Sheets that contain antimony: mean nearest-neighbour distance and density of states near the Fermi level

The table lists mean nearest-neighbour distance and density of states near the Fermi level for 10 sheets that contain antimony. All values were calculated with rev-vdW-DF2 in VASP.

```
crystal,form,mean nearest-neighbour distance (Å),DOS within 0.2 eV of the Fermi level (states/eV per atom)
AlSb,2 layers,2.8210,0.505
Ni2SbTe2,single layer,2.5756,0.486
CrSbS3,2 layers,2.4123,0.450
GaSb,"turned 180°, Sb over Ga",2.7965,0.420
ZnGeSb2,3 layers,2.7961,0.358
GaSbTeSe2,2 layers,2.7304,0.165
GeBiSbSe4,"parallel, Se over a deeper Se",2.8079,0.120
GeSb2Se4,"parallel, Se over a deeper Se",2.7880,0.119
GeSb2S4,"parallel, S over Sb",2.6572,0.117
GaSb3Te2Se4,2 layers,2.7925,0.082
```

In this table, mean nearest-neighbour distance and density of states near the Fermi level show no clear relation. The largest mean nearest-neighbour distance in the table belongs to AlSb, at 2.8210 Å, and the smallest to CrSbS3, at 2.4123 Å. GaSb and GeBiSbSe4 have nearly the same mean nearest-neighbour distance, 2.7965 Å and 2.8079 Å, but clearly different densities of states near the Fermi level, 0.420 states/eV per atom and 0.120 states/eV per atom.